## Volume per atom and density for crystals that contain palladium

This table holds calculated volume per atom and density for 8 crystals that contain palladium. The method is revPBE, and the program is VASP. The column of mean atomic mass follows directly from each formula.

| crystal | structure | mean atomic mass (u) | volume per atom (Å³) | density (g/cm³) |
|---|---|---|---|---|
| InPd | rock salt | 111 | 21.28 | 8.6 |
| PdTe2 | CdI2 type | 121 | 25.88 | 7.7 |
| Pd3B | Cu3Au type | 83 | 13.60 | 10.1 |
| TiPd | P4/mmm | 77 | 15.88 | 8.1 |
| InPd | CsCl type | 111 | 18.43 | 10.0 |
| NiPdIrWMo | P-3m1 | 127 | 14.84 | 14.3 |
| LuPd3 | Cu3Au type | 124 | 17.48 | 11.7 |
| PdPt | R-3m | 151 | 15.63 | 16.0 |

A higher density tends to go with a higher mean atomic mass. Compare Pd3B with PdTe2. With 10.1 g/cm³, Pd3B has the higher density (against 7.7 g/cm³), yet its mean atomic mass of 83 u is lower than the 121 u of PdTe2. The volume per atom explains it. Each atom of PdTe2 occupies 25.88 Å³, against 13.60 Å³ in Pd3B, enough to make PdTe2 the less dense of the two although its atoms are heavier.